Using the unnamed code with r2SCAN+rVV10, we obtained the density and minimum direct gap of 15 crystals of space group Pmm2 that contain oxygen, listed in the table below. The mean atomic mass listed here is derived from the formula rather than calculated.

| crystal | density (g/cm³) | minimum direct gap (eV) | mean atomic mass (u) |
|---|---|---|---|
| BaSrTi2O6 | 5.626 | 2.567 | 42 |
| Sr2NbBiO6 | 5.763 | 2.395 | 57 |
| Ca2TaBiO6 | 5.846 | 2.318 | 57 |
| HfSi2GeO8 | 5.856 | 3.928 | 36 |
| CaZr2PbO6 | 6.133 | 3.748 | 53 |
| NbSn2BiO6 | 6.548 | 2.048 | 64 |
| SrZr2PbO6 | 6.631 | 3.899 | 57 |
| Sr2TaBiO6 | 6.667 | 2.534 | 66 |
| Zr2SnPbO6 | 6.988 | 1.950 | 60 |
| BaZr2PbO6 | 7.064 | 4.092 | 62 |
| TaSn2BiO6 | 7.494 | 2.000 | 72 |
| ZrTi2Pb3O9 | 7.907 | 2.638 | 64 |
| ZrSn2Pb3O9 | 8.726 | 2.834 | 73 |
| TaPb2BiO6 | 9.077 | 1.803 | 90 |
| ZrHf2Pb3O9 | 9.428 | 3.034 | 81 |

ZrHf2Pb3O9 reaches the highest density in the table (9.428 g/cm³), while BaSrTi2O6 has the lowest (5.626 g/cm³). In most pairs of crystals, the one with the higher density also has the higher mean atomic mass.

An exception appears between Zr2SnPbO6 (density 6.988 g/cm³, mean atomic mass 60 u) and NbSn2BiO6 (density 6.548 g/cm³, mean atomic mass 64 u). The density is higher for Zr2SnPbO6, but its mean atomic mass is lower. Despite its heavier atoms, NbSn2BiO6 has a lower density than Zr2SnPbO6, because each atom in NbSn2BiO6 occupies 16.112 Å³ while each atom in Zr2SnPbO6 occupies 14.362 Å³.